Gap between filled and empty levels, maximum atomic spin moment and defect formation energy in point defects in crystals that contain silicon from calculations

Here, 9 point defects in crystals that contain silicon are listed with their gap between filled and empty levels, maximum atomic spin moment and defect formation energy. Each value was computed with r2SCAN in GPAW 26.7.0.

```
crystal    crystal structure                                                                  defect  gap between filled and empty levels (eV)  max. spin moment of an atom (μB)  defect formation energy (eV)
Si7Sn                  P-43m                                            Sn vacancy, cell of 31 atoms                                     0.000                             0.141                           3.5
SiC                 wurtzite  C vacancy, −0.75% biaxial strain in the (0001) plane, cell of 47 atoms                                     0.000                             0.207                           4.7
Mg4SiGeO8               P3m1                              Mg vacancy (site 1 of 2), cell of 27 atoms                                     0.000                             0.260                           9.2
SnSiO4                    Pc                                            Sn vacancy, cell of 23 atoms                                     0.351                             0.365                          10.1
SiGeO4                  Cmmm                                            Ge vacancy, cell of 23 atoms                                     0.000                             0.432                          11.7
Si3SnO8                 Cmmm                              Si vacancy (site 2 of 2), cell of 23 atoms                                     0.000                             0.420                          14.0
Si2GeSnO8                 Pm                              Si vacancy (site 2 of 2), cell of 47 atoms                                     0.308                             0.475                          14.2
SiO2                  rutile                                            Si vacancy, cell of 23 atoms                                     0.000                             0.387                          14.9
Sc2Si2O7                C2/m                                            Sc vacancy, cell of 32 atoms                                     0.424                             0.415                          15.1
```

Among these crystals, the defect formation energy is highest for the Sc vacancy in Sc2Si2O7, with 15.1 eV. It is lowest for the Sn vacancy in Si7Sn, with 3.5 eV. Crystals with a higher defect formation energy tend to have a larger maximum atomic spin moment as well. This is a general trend and not a strict rule. Comparing the Si vacancy in SiO2 and the Ge vacancy in SiGeO4 shows an exception. The defect formation energy is higher for the Si vacancy in SiO2 (14.9 eV) than for the Ge vacancy in SiGeO4 (11.7 eV). The maximum atomic spin moment, however, is smaller for the Si vacancy in SiO2 (0.387 μB) than for the Ge vacancy in SiGeO4 (0.432 μB). Every defect in this list is neutral. Atoms are exchanged with the pure elements to form it, and the energies are given on that basis.